This table lists effective electron mass, band gap and effective hole mass for 8 crystals that contain nitrogen, all calculated with optB88-vdW in CP2K. The atomic positions and cells were relaxed with r2SCAN first.

| crystal | electron mass (mₑ) | band gap (eV) | hole mass (mₑ) |
|---|---|---|---|
| Si4GeSnN8 (Pm) | 0.43 | 3.02 | 1.3 |
| NaCNO (R3m) | 0.64 | 4.44 | 2.4 |
| Sc4InN5 (I4/m) | 0.55 | 0.99 | 0.4 |
| AlGaIn4N6 (Cm) | 0.08 | 0.65 | 0.3 |
| YAlGa2N4 (I-4) | 0.26 | 2.05 | 1.8 |
| ScGaIn4N6 (Cm) | 0.14 | 0.90 | 0.4 |
| GaIn4BN6 (Cm) | 0.09 | 0.61 | 0.2 |
| Sc5InN6 (C2/m) | 0.31 | 0.60 | 0.4 |

There's a general trend here: the larger the effective hole mass, the larger the effective electron mass, more or less. One exception is YAlGa2N4 against Sc4InN5: YAlGa2N4 has the larger effective hole mass (1.8 mₑ versus 0.4 mₑ), but its effective electron mass is smaller, 0.26 mₑ versus 0.55 mₑ.